**Band gap and lattice parameter a of crystals of space group P-43m that contain arsenic**

What the table holds is the band gap and lattice parameter a of 8 crystals of space group P-43m that contain arsenic, and every value comes from a PBEsol calculation run in the unnamed plane-wave code.

```
crystal     band gap (eV)   a (Å)
In4SbAs3              0.0  6.1979
AlIn3As4              0.2  5.9764
Mg3Cu3As4             0.0  5.7995
V4Fe4Bi3As            0.2  5.7557
GaAl3As4              1.1  5.6717
Mg3Fe3As4             0.0  5.6552
Mg3Ni3As4             0.0  5.6506
Cu3AsS4               0.0  5.1462
```

Sorting these crystals by lattice parameter a tells us nothing clear about their band gap. A pair worth pointing out is GaAl3As4 and Mg3Ni3As4, whose lattice parameter a is nearly equal at 5.6717 Å and 5.6506 Å while their band gap clearly isn't, at 1.1 eV and 0.0 eV. Of all the crystals here, In4SbAs3 gives the largest lattice parameter a, 6.1979 Å, and Cu3AsS4 the smallest lattice parameter a, 5.1462 Å.